### Crystals of space group I4/mmm: Poisson's ratio and transverse speed of sound

What follows is a table of Poisson's ratio and transverse speed of sound for 15 crystals of space group I4/mmm, computed with PBE in CP2K.

```
crystal,Poisson's ratio,transverse speed of sound (km/s)
Sr5Pb3,0.242,1.52
SrIn2Si2,0.382,1.57
CoNi2Sn6,0.320,2.04
ReGe2,0.278,2.68
Ge3Se2S,0.238,2.71
TaRe2,0.298,2.73
Zr2N2O,0.379,3.05
WGe2,0.192,3.34
SrLi2Si2,0.172,3.54
TaSi2,0.188,4.00
Al2Ru,0.205,4.46
Sc3In2N5,0.231,4.48
Al2Fe,0.197,4.86
TiAl3,0.172,5.11
CrN,0.231,5.12
```

If you separate out the 3 crystals that contain aluminium, their mean Poisson's ratio is 0.191, compared with 0.263 for the rest. On the whole, the Poisson's ratio goes down as the transverse speed of sound goes up: where the transverse speed of sound is higher, the Poisson's ratio is mostly lower. An example that does not fit is CrN, whose transverse speed of sound of 5.12 km/s is higher than the 3.54 km/s of SrLi2Si2, while its Poisson's ratio, at 0.231, is higher than the 0.172 of SrLi2Si2. Likewise, Zr2N2O has a higher transverse speed of sound than Sr5Pb3 (3.05 km/s and 1.52 km/s), but the Poisson's ratio of Zr2N2O is higher than that of Sr5Pb3, with 0.379 against 0.242.